A table of minimum optical phonon frequency and maximum zone-centre phonon frequency without LO shift for crystals that contain sulfur

For 12 crystals that contain sulfur, minimum optical phonon frequency and maximum zone-centre phonon frequency without LO shift were computed with UPET at the PET-OMat-S level and are collected below.

```
crystal            min. optical phonon at Γ (cm⁻¹)  max. phonon at Γ, no LO shift (cm⁻¹)
KBS2 (R3m)                                  −74.10                                 901.0
Ca2Hf2S3O3 (Fmm2)                           −91.25                                 709.6
HfMoS4 (P-4m2)                              −63.50                                 370.4
In2AgS4 (I4/mmm)                            −89.95                                 323.2
MgCdS2 (R3m)                                 60.71                                 321.6
Cd2SeS (R3m)                                 38.01                                 246.4
CdHgSeS (R3m)                                27.36                                 240.2
Hg2Pb3SeS4 (R3m)                           −115.06                                 225.5
Na2Bi2SeS3 (Imm2)                          −112.56                                 217.2
Sn4PbTe2S3 (R3m)                            −44.67                                 208.1
Pb6Te3SeS2 (P31m)                           −40.62                                 178.5
Pb3TeSeS (Imm2)                             −60.52                                 162.3
```

Across these crystals, minimum optical phonon frequency does not follow maximum zone-centre phonon frequency without LO shift in any evident way. We find the lowest minimum optical phonon frequency for Hg2Pb3SeS4, −115.06 cm⁻¹, and the highest for MgCdS2, 60.71 cm⁻¹. A mean minimum optical phonon frequency of 42.03 cm⁻¹ is found for the 3 crystals that contain cadmium. The remaining crystals average −76.91 cm⁻¹. In the table below, imaginary phonon frequencies are listed as negative values. Their presence shows that the structure, as given, is not stable.